### Data on crystals of four elements: elastic constant C44, minimum optical phonon frequency, mean nearest-neighbour distance and formation energy

The table below lists the elastic constant C44, minimum optical phonon frequency, mean nearest-neighbour distance and formation energy of 16 crystals of four elements, calculated with MACE-MPA-0 in MACE 0.3.16.

| crystal | structure | C44 (GPa) | min. optical phonon at Γ (cm⁻¹) | mean nearest-neighbour distance (Å) | formation energy (eV/atom) |
|---|---|---|---|---|---|
| Hg6TeSe4S | P3m1 | 12 | 16.04 | 2.7033 | -0.184 |
| CdHg4TeS4 | R3m | 12 | 17.69 | 2.6227 | -0.224 |
| MgAg2SiSe4 | I-4 | 15 | 18.59 | 2.4424 | -0.532 |
| Be2Cd4Se3S3 | P3m1 | 16 | 26.51 | 2.4032 | -0.589 |
| Al4BiSbAs2 | R3m | 21 | 37.92 | 2.5411 | -0.213 |
| HfAlCN | R3m | 35 | 164.22 | 2.1793 | -0.873 |
| Zr2AuRhSn2 | R3m | 45 | 68.68 | 2.7342 | -0.675 |
| Ti2AlCuO6 | R3 | 62 | 76.46 | 1.9135 | -2.691 |
| Ti2InFe4As | R-3m | 68 | 114.98 | 2.4405 | -0.195 |
| Y2GaInO6 | P-6m2 | 85 | 42.32 | 2.0816 | -2.786 |
| LuSc2AlO6 | R3 | 87 | 156.19 | 2.0071 | -3.538 |
| Ti2V2SiGe | P4mm | 92 | 133.68 | 2.5590 | -0.636 |
| TiTa6SiC4 | P-6m2 | 92 | 41.06 | 2.2925 | -0.518 |
| AlGaIn2O6 | P-6m2 | 100 | 86.29 | 1.9824 | -2.151 |
| AlCoNiCu | P4mm | 105 | 164.91 | 2.4698 | -0.131 |
| ScAl2GaO6 | P-3m1 | 128 | 110.71 | 1.9208 | -2.971 |

Crystals with a higher minimum optical phonon frequency mostly have a higher elastic constant C44 as well. Compared with TiTa6SiC4, HfAlCN has the higher minimum optical phonon frequency (164.22 cm⁻¹ against 41.06 cm⁻¹), but its elastic constant C44, 35 GPa, is lower than the 92 GPa of TiTa6SiC4. Averaged over the 3 crystals that contain sulfur, the minimum optical phonon frequency is 20.08 cm⁻¹, compared with 93.54 cm⁻¹ for the rest.